## Band gap, effective electron mass, volume per atom and formation energy of crystals of space group C2/m

Below are band gap, effective electron mass, volume per atom and formation energy of 12 crystals of space group C2/m, calculated with PBEsol using VASP 6.6.1.

| crystal | band gap (eV) | electron mass (mₑ) | volume per atom (Å³) | formation energy (eV/atom) |
|---|---|---|---|---|
| Cs3I2Br | 3.819 | 0.3 | 43.5 | −1.76 |
| InPOF5 | 2.793 | 0.6 | 14.1 | −2.36 |
| Sr2HfPbO6 | 2.250 | 0.4 | 14.0 | −2.66 |
| KTlPb2I6 | 2.066 | 0.4 | 40.3 | −0.97 |
| NaLi3O4 | 1.984 | 1.0 | 9.5 | −1.35 |
| GaSbO4 | 1.305 | 0.2 | 12.6 | −1.60 |
| Y3Ga2N5 | 1.195 | 0.4 | 12.9 | −1.09 |
| LaGaAu2O4 | 0.949 | 0.3 | 15.4 | −1.60 |
| MgZnCdO3 | 0.909 | 0.2 | 10.8 | −1.70 |
| HfMoN2O2 | 0.686 | 0.7 | 13.6 | −1.69 |
| AlIn3N4 | 0.682 | 0.1 | 11.6 | −0.14 |
| Sc3BiN4 | 0.561 | 0.5 | 12.5 | −1.29 |

At 1.0 mₑ, the effective electron mass of NaLi3O4 is the largest here. The effective electron mass of AlIn3N4, 0.1 mₑ, is the smallest. Here the band gap and the effective electron mass look unrelated. Similar band gap does not mean similar effective electron mass: HfMoN2O2 and AlIn3N4 have 0.686 eV and 0.682 eV, but 0.7 mₑ and 0.1 mₑ.